**Calculated maximum atomic spin moment, formation energy, degree of spin polarisation near the Fermi level and volume per atom: crystals of space group P-62m that contain phosphorus**

8 crystals of space group P-62m that contain phosphorus, maximum atomic spin moment, formation energy, degree of spin polarisation near the Fermi level and volume per atom. All values calculated with PBEsol in VASP 6.6.1.

| crystal | max. spin moment of an atom (μB) | formation energy (eV/atom) | degree of spin polarisation (%) | volume per atom (Å³) |
|---|---|---|---|---|
| V3P2Se3 | 0.7 | -0.33 | 18 | 15.75 |
| MnAgP | 3.4 | 0.18 | 42 | 14.99 |
| CrGaP | 0.4 | -0.09 | 3 | 12.76 |
| MnCuP | 1.6 | -0.21 | 41 | 11.35 |
| CrNiP | 0.7 | -0.39 | 14 | 11.26 |
| MnFeP | 2.8 | -0.63 | 46 | 11.10 |
| MnNiP | 2.3 | -0.63 | 64 | 10.95 |
| MnCoP | 2.6 | -0.69 | 21 | 10.85 |

Formation energy and volume per atom tend to rise together: where formation energy is higher, volume per atom is mostly larger. One exception: CrGaP, with formation energy -0.09 eV/atom, has a volume per atom of 12.76 Å³, while V3P2Se3, with formation energy -0.33 eV/atom, has 15.75 Å³. So CrGaP has the higher formation energy but its volume per atom is smaller.